What the table holds is the work function and surface energy of 20 films that contain aluminium, and every value comes from a PBEsol calculation run in Quantum ESPRESSO 7.5.

| crystal | crystal structure | film | work function (eV) | surface energy (J/m²) |
|---|---|---|---|---|
| Ti2AlRu(110) | P4/mmm | 8.8 Å | 4.559 | 2.0 |
| AlIn4N5(110) | C2/m | 12.1 Å | 4.760 | 1.9 |
| V2ZnAl(110) | P4/mmm | 3.7 Å | 3.983 | 2.0 |
| Al2CO(11-20) | R3m | 4.8 Å | 4.603 | 1.6 |
| Al2CoNi(010) | Pmc2_1 | 9.8 Å | 4.225 | 2.1 |
| MnAl2Cu(110) | P4/mmm | 4.0 Å | 4.585 | 1.7 |
| Al4Co3Ru(110) | P4/mmm | 10.1 Å | 4.935 | 2.5 |
| Al7Ni(11-20) | P-6m2 | 4.2 Å | 4.214 | 1.3 |
| ZrAlMoN3(110) | I4mm | 4.3 Å | 3.169 | 1.4 |
| AlCu2Ag2(11-20) | R3m | 5.6 Å | 4.254 | 1.3 |
| AlNi(110) | CsCl type | 18.2 Å | 4.834 | 1.8 |
| AlCuAg2(11-20) | P3m1 | 5.7 Å | 4.229 | 1.3 |
| ZnAl4Pd(11-20) | R-3m | 8.3 Å | 4.479 | 1.3 |
| Al3Cu2Ag(100) | C2 | 6.8 Å | 4.508 | 0.7 |
| Al3Rh(111) | Cu3Au type | 17.7 Å | 4.335 | 0.8 |
| Al4CuRu(101) | P4/mmm | 6.7 Å | 4.355 | 1.4 |
| AlCo(11-20) | R-3m | 6.7 Å | 4.205 | 2.1 |
| AlAg(11-20) | WC type | 4.4 Å | 4.474 | 1.2 |
| Al5Cu(100) | Cmmm | 5.9 Å | 4.539 | 1.2 |
| MnAl12(001) | Im-3 | 11.1 Å | 4.028 | 1.3 |

Of all the crystals here, Al4Co3Ru(110) gives the largest work function, 4.935 eV, and ZrAlMoN3(110) the smallest work function, 3.169 eV. There is no obvious connection in this table between the work function of a crystal and its surface energy. In work function, AlCu2Ag2(11-20) and AlCo(11-20) are almost level, 4.254 eV against 4.205 eV. In surface energy they are clearly apart, 1.3 J/m² against 2.1 J/m².